### Table of formation energy, longitudinal speed of sound and transverse speed of sound for crystals that contain indium

The table below lists formation energy, longitudinal speed of sound and transverse speed of sound for 16 crystals that contain indium. All values were calculated with PET-OMat-S in UPET.

| crystal | formation energy (eV/atom) | longitudinal speed of sound (km/s) | transverse speed of sound (km/s) |
|---|---|---|---|
| Sc6InN7 (R-3m) | -1.64 | 8.669 | 5.2 |
| Sc3AlInN5 (C2/m) | -1.31 | 8.432 | 4.9 |
| Sc4GaInN6 (Pmmn) | -1.23 | 7.921 | 4.6 |
| Sc2AlIn2N5 (C2/m) | -0.84 | 7.359 | 4.3 |
| TiInN2 (P4/mmm) | -0.46 | 6.724 | 3.6 |
| Al4InAs2P3 (R3m) | -0.48 | 6.056 | 3.4 |
| Ga5InAs3P3 (P31m) | -0.32 | 4.923 | 2.9 |
| AlIn6As2P5 (R3m) | -0.26 | 4.629 | 2.6 |
| In5As2P3 (R3m) | -0.22 | 4.334 | 2.4 |
| In3SbP2 (Pmm2) | -0.15 | 4.086 | 2.3 |
| In2CdSnAs3P (Cm) | -0.17 | 4.015 | 2.2 |
| Ga2InSb3 (I-4m2) | -0.12 | 3.623 | 2.1 |
| In6Sb5P (Pmm2) | -0.12 | 3.529 | 1.9 |
| Mg2InAu (Pmm2) | -0.25 | 3.185 | 1.4 |
| GaIn3 (Cmmm) | 0.03 | 2.732 | 1.0 |
| Al2GaIn5Te8 (C2) | -0.34 | 2.534 | 1.5 |

Formation energy and transverse speed of sound mostly move in opposite directions. Where the formation energy is higher, the transverse speed of sound is usually lower. In5As2P3 is one case that doesn't fit. Its formation energy of -0.22 eV/atom is higher than the -0.34 eV/atom of Al2GaIn5Te8. Its transverse speed of sound of 2.4 km/s is higher than the 1.5 km/s of Al2GaIn5Te8. In3SbP2 and Mg2InAu also go against the tendency. With -0.15 eV/atom against -0.25 eV/atom, In3SbP2 has the higher formation energy. Its transverse speed of sound of 2.3 km/s is still higher than the 1.4 km/s of Mg2InAu.

Whether every crystal here can be made is a separate question. These calculations do not answer it, and some of the crystals exist only on paper.